**Computed longitudinal speed of sound, shear modulus, volume per atom and transverse speed of sound across crystals of space group Pmm2**

The table lists longitudinal speed of sound, shear modulus, volume per atom and transverse speed of sound for 8 crystals of space group Pmm2. All values were calculated with PBEsol in VASP 6.6.1.

```
crystal     longitudinal speed of sound (km/s)  shear modulus (GPa)  volume per atom (Å³)  transverse speed of sound (km/s)
Hg4Te3S                                   2.84                   14                  32.1                               1.3
AlIn5As5P                                 4.32                   29                  26.8                               2.3
AlIn5As4P2                                4.49                   30                  26.3                               2.4
AlGaSbAs                                  4.73                   34                  25.8                               2.7
Al2SbP                                    5.71                   36                  24.5                               3.2
GaAuAsP                                   3.93                   22                  21.5                               1.7
NiIrSiGe                                  5.31                   84                  13.1                               2.7
TiNbN2                                    8.90                  187                  10.1                               5.2
```

At the top of the range is Hg4Te3S, with the largest volume per atom: 32.1 Å³. At the bottom is TiNbN2, with 10.1 Å³. There is a tendency here. Crystals with a larger volume per atom mostly show a lower shear modulus. Take AlIn5As4P2 and GaAuAsP. AlIn5As4P2 has the larger volume per atom, 26.3 Å³ against 21.5 Å³. But its shear modulus is higher, 30 GPa against 22 GPa. Split the table in two. The 4 crystals that contain aluminium average 25.9 Å³ in volume per atom, the others 19.2 Å³.